**Refractive index, band gap, bulk modulus and static permittivity of crystals that contain iodine**

The table below lists the refractive index, band gap, bulk modulus and static permittivity of 14 crystals that contain iodine, all calculated with PBE in VASP.

| crystal | long-wavelength refractive index | band gap (eV) | bulk modulus (GPa) | static relative permittivity |
|---|---|---|---|---|
| CaMgAsI (Pmm2) | 2.31 | 1.1 | 23.6 | 9.7 |
| Cd4P6ICl (C2) | 3.09 | 1.1 | 42.6 | 16.9 |
| Ca3PI3 (Pm-3m) | 2.41 | 1.3 | 31.3 | 26.3 |
| AgI (zinc blende) | 2.26 | 1.3 | 26.4 | 7.4 |
| Li2HgI4 (P-42m) | 2.04 | 1.6 | 10.1 | 7.5 |
| Mg2PI (P3m1) | 2.55 | 2.0 | 44.1 | 13.6 |
| AgIO3 (P6_3) | 2.10 | 2.3 | 19.8 | 8.8 |
| CsNaI2 (P-3m1) | 1.75 | 3.5 | 10.9 | 7.5 |
| BaI2 (fluorite) | 1.94 | 3.6 | 19.1 | 9.4 |
| CsI (CsCl type) | 1.79 | 3.7 | 9.9 | 9.3 |
| CsKI2 (P-3m1) | 1.66 | 3.8 | 9.2 | 6.1 |
| CsKICl (R3m) | 1.61 | 3.8 | 11.1 | 6.3 |
| Na3LiI4 (P-43m) | 1.65 | 3.8 | 11.6 | 4.6 |
| Li4H3IO3 (P2_1/m) | 1.61 | 4.4 | 18.7 | 5.1 |

The bulk modulus ranges from 9.2 GPa for CsKI2 up to 44.1 GPa for Mg2PI. As a rule of thumb for this table, a higher refractive index goes along with a higher bulk modulus, though not in every case. CsI and Li4H3IO3 break the pattern: CsI has the higher refractive index of the two (1.79 versus 1.61), and still its bulk modulus (9.9 GPa) is lower than that of Li4H3IO3 (18.7 GPa). The same happens with Li2HgI4 and Na3LiI4: although the refractive index of Li2HgI4 is higher (2.04 compared with 1.65), the bulk modulus of Li2HgI4 is lower, at 10.1 GPa against 11.6 GPa for Na3LiI4. Taken as a group, the 3 crystals that contain phosphorus have a mean bulk modulus of 39.3 GPa, the others one of 15.5 GPa.